# Crystals of space group P6/mmm compared by Young's modulus, longitudinal speed of sound and elastic constant C11

We calculate the Young's modulus, longitudinal speed of sound and elastic constant C11 of 10 crystals of space group P6/mmm with LDA, using VASP, and collect the results in the table below.

| crystal | Young's modulus (GPa) | longitudinal speed of sound (km/s) | C11 (GPa) |
|---|---|---|---|
| NbB2 | 554 | 9.36 | 647.41 |
| Ti | 157 | 6.42 | 207.60 |
| AlB2 | 354 | 11.04 | 605.29 |
| TiB2 | 627 | 11.79 | 699.57 |
| Hf | 162 | 3.81 | 218.22 |
| WO3 | 295 | 7.36 | 400.67 |
| In2Ni3Au | 131 | 4.42 | 220.02 |
| HfB2 | 601 | 7.37 | 643.95 |
| Zr | 115 | 4.86 | 181.77 |
| BaLi5 | 11 | 3.26 | 20.78 |

- The elastic constant C11 and the Young's modulus follow a common tendency, with a higher elastic constant C11 generally going with a higher Young's modulus.
- NbB2 departs from this trend: its elastic constant C11 is higher than that of HfB2 (647.41 GPa against 643.95 GPa), yet its Young's modulus is lower (554 GPa against 601 GPa).
- The mean elastic constant C11 is 649.06 GPa among the 4 crystals that contain boron and 208.18 GPa among the others.